Below are 8 crystals that contain caesium. For each one, SIESTA calculations at the PW91 level give the density, formation energy and effective hole mass shown. Volumes from PW91 tend to come out a little too large, which makes the densities a little too low.

| crystal | structure | density (g/cm³) | formation energy (eV/atom) | hole mass (mₑ) |
|---|---|---|---|---|
| Cs2Sn2Br3Cl3 | Amm2 | 3.88 | -1.67 | 0.1 |
| Cs2SnPbBr3Cl3 | Pm | 4.22 | -1.71 | 0.2 |
| Cs2Pb2Br3Cl3 | Amm2 | 4.54 | -1.75 | 0.3 |
| Cs2HgPdICl5 | I4mm | 4.34 | -1.32 | 0.6 |
| Cs2HgPdI3Cl3 | Fmm2 | 4.62 | -1.20 | 0.9 |
| Cs3Cd2PbF9 | P-3m1 | 5.50 | -2.66 | 1.1 |
| Cs3CdPb2F9 | P-3m1 | 5.59 | -2.67 | 1.2 |
| Cs2CaHgF6 | Fm-3m | 5.29 | -2.99 | 1.6 |

The density ranges from 3.88 g/cm³ for Cs2Sn2Br3Cl3 up to 5.59 g/cm³ for Cs3CdPb2F9. Sort the table by effective hole mass, and the density mostly increases along with it. The tendency breaks for Cs2HgPdICl5 and Cs2Pb2Br3Cl3. With 0.6 mₑ against 0.3 mₑ, the effective hole mass of Cs2HgPdICl5 is larger, yet its density (4.34 g/cm³) is lower than that of Cs2Pb2Br3Cl3 (4.54 g/cm³). If you average the density over the 5 crystals that contain chlorine, you get 4.32 g/cm³. For the remaining crystals you get 5.46 g/cm³.